Using HSE06@PBE as implemented in GPAW, we obtain the minimum direct gaps of 8 crystals that contain lithium, shown in the table. The calculations start from structures relaxed with PBEsol. Only the mean atomic mass derives from the formula itself, not from the calculations.

| crystal | minimum direct gap (eV) | mean atomic mass (u) |
|---|---|---|
| Li8SiO6 (P6_3cm) | 6.36 | 12 |
| NaLiS2 (C2/m) | 2.76 | 24 |
| Li2NbSbO6 (R-3) | 5.23 | 32 |
| Li3Sb (Fm-3m) | 3.17 | 36 |
| CaLiGaP2 (I-4m2) | 1.60 | 36 |
| Li2HfO3 (C2/c) | 6.33 | 40 |
| CaLiHfNbO6 (F-43m) | 4.46 | 41 |
| LiHf2BiO6 (R3) | 4.37 | 67 |

The minimum direct gap and the mean atomic mass show no clear relation in this table.